Band gap and shortest interatomic distance for crystals of two elements

Given below: band gap and shortest interatomic distance of 6 crystals of two elements. All values were calculated with PBE, using the unnamed plane-wave code.

```
crystal   structure  band gap (eV)  shortest distance (Å)
FeNi3    Cu3Au type           0.00                   2.51
NiSi2         Fm-3m           0.00                   2.36
CaB6          Pm-3m           0.07                   1.67
CoSn         P6/mmm           0.00                   2.61
HfO2       fluorite           3.75                   2.21
GeF4          I-43m           5.70                   1.71
```

The shortest interatomic distance tends to be smaller where the band gap is larger. An exception: the band gap of HfO2 is larger than that of CaB6 (3.75 eV against 0.07 eV), but its shortest interatomic distance is larger (2.21 Å against 1.67 Å).